### Computed density, minimum optical phonon frequency, maximum zone-centre phonon frequency without LO shift and lattice parameter a across crystals of space group P6_3/mmc

This table holds calculated density, minimum optical phonon frequency, maximum zone-centre phonon frequency without LO shift and lattice parameter a for 11 crystals of space group P6_3/mmc. The method was rVV10, and the program was the unnamed code.

\begin{tabular}{lrrrr}
\hline
crystal & density (g/cm³) & min. optical phonon at Γ (cm⁻¹) & max. phonon at Γ, no LO shift (cm⁻¹) & a (Å) \\
\hline
B3PN2 & 2.171 & -369.95 & 1518.8 & 2.80 \\
WO2 & 10.169 & 23.27 & 694.5 & 2.86 \\
WS2 & 7.379 & 23.95 & 418.2 & 3.21 \\
TiS2 & 3.153 & 24.47 & 371.2 & 3.37 \\
GaS & 3.795 & 24.03 & 343.3 & 3.65 \\
SnS2 & 4.375 & -104.65 & 321.8 & 3.67 \\
VSe2 & 5.485 & 21.74 & 319.1 & 3.38 \\
WSe2 & 8.849 & 20.92 & 290.1 & 3.35 \\
InS & 4.504 & 23.68 & 276.6 & 3.95 \\
WTe2 & 9.126 & 20.94 & 230.7 & 3.60 \\
InSe & 5.209 & 16.53 & 211.3 & 4.11 \\
\hline
\end{tabular}

The minimum optical phonon frequency and the maximum zone-centre phonon frequency without LO shift show no clear relation in this table. The minimum optical phonon frequency is highest for TiS2 and lowest for B3PN2. The two values are 24.47 cm⁻¹ and -369.95 cm⁻¹.

Where a frequency below is negative, it is imaginary. In that case the structure does not hold in this form.